Calculated minimum direct gap and ionisation energy for films with (001) faces

This table covers minimum direct gap and ionisation energy for 10 films with (001) faces. The numbers come from calculations. They were run in VASP with r2SCAN. The geometries were not relaxed in this step. They had been relaxed with PBEsol before.

```
crystal        crystal structure                     film  minimum direct gap (eV)  ionisation energy (eV)
OsSe2(001)                  Pa-3                   11.9 Å                      0.3                    4.95
Mg3Zn2O5(001)               Immm                    7.5 Å                      1.4                    4.22
CsI(001)               rock salt                   15.3 Å                      4.6                    5.70
Si(001)                  diamond         16.3 Å, H-capped                      1.1                    5.02
SrS(001)               rock salt                   17.9 Å                      2.8                    4.75
CsAgCl2(001)                   –  11 Å, Ag at the surface                      3.3                    5.60
Pb3SeS2(001)                Immm                   19.0 Å                      0.3                    4.31
PbTe(001)              rock salt                    9.7 Å                      1.0                    4.57
MgS(001)               rock salt                   12.9 Å                      3.9                    5.74
NbGaO4(001)                 C2/m                    6.3 Å                      4.3                    7.17
```

Compare the ionisation energy with the minimum direct gap. Crystals with a higher ionisation energy mostly have a larger minimum direct gap too. This is a tendency, not a rule. Not every pair fits. OsSe2(001) has the higher ionisation energy, 4.95 eV compared with 4.22 eV for Mg3Zn2O5(001). Its minimum direct gap, 0.3 eV, is smaller than the 1.4 eV of Mg3Zn2O5(001). The top value of the ionisation energy belongs to NbGaO4(001): 7.17 eV. The bottom value belongs to Mg3Zn2O5(001): 4.22 eV.